For 13 films with (11-20) faces, the ionisation energy, minimum direct gap and electron affinity were calculated in GPAW at the HSE06@PBE level and are listed below. Structures used here had been relaxed beforehand with LDA.

| crystal | crystal structure | film | ionisation energy (eV) | minimum direct gap (eV) | electron affinity (eV) |
|---|---|---|---|---|---|
| Y3C2Br(11-20) | P-3m1 | 7.2 Å | 2.94 | 1.12 | 1.846 |
| HfSiC2(11-20) | P3m1 | 6.7 Å | 4.15 | 1.98 | 2.171 |
| LaYO3(11-20) | P-3m1 | 7.5 Å | 5.19 | 4.18 | 1.087 |
| YAlO3(11-20) | P3m1 | 9.9 Å | 5.90 | 4.43 | 1.513 |
| K2ICl(11-20) | R-3m | 6.8 Å | 6.00 | 4.57 | 1.428 |
| MgZnO2(11-20) | R-3m | 8.9 Å | 6.19 | 2.95 | 3.236 |
| Zn2CdSe3(11-20) | P3m1 | 6.1 Å | 6.25 | 2.77 | 3.484 |
| MgZnSe2(11-20) | R3m | 6.1 Å | 6.43 | 3.32 | 3.108 |
| Zn2SeS(11-20) | P3m1 | 3.8 Å | 6.72 | 3.95 | 2.767 |
| LiGaO2(11-20) | R-3m | 4.3 Å | 6.76 | 3.80 | 3.024 |
| BN(11-20) | wurtzite | 6.4 Å | 7.29 | 5.52 | 2.251 |
| MgSiO3(11-20) | R-3 | 9.4 Å | 8.05 | 5.59 | 2.463 |
| Sr2CaF6(11-20) | P-3m1 | 3.9 Å | 8.87 | 7.90 | 0.968 |

As a general tendency, a larger minimum direct gap goes with a higher ionisation energy in this table. Against the tendency, LaYO3(11-20) shows a larger minimum direct gap than Zn2CdSe3(11-20) (4.18 eV vs. 2.77 eV), while its ionisation energy is lower (5.19 eV vs. 6.25 eV).